This page gives calculated band gaps for 8 crystals that contain scandium. The calculations were done in VASP at the optB86b-vdW level. Before these calculations, all structures were relaxed with PBEsol. Unlike the other columns, the mean atomic mass needs no calculation beyond the formula.

```
crystal,band gap (eV),mean atomic mass (u)
ScAlN2 (P4/nmm),0.219,25
ScTiAl2O6 (R3),0.000,24
Sc2GaInO6 (R3),3.838,37
LaScInBiO6 (Pm),2.106,60
LaScAlBiO6 (Pm),1.972,52
ScInCu2O4 (C2/m),1.262,44
ScNbPb2O6 (P4/mmm),1.390,65
KScI2N2 (P4/mbm),0.000,61
```

Averaged over the 3 crystals that contain indium, the band gap is 2.402 eV. For the rest it is 0.716 eV. Sorting by band gap does not bring the mean atomic mass into any recognisable order.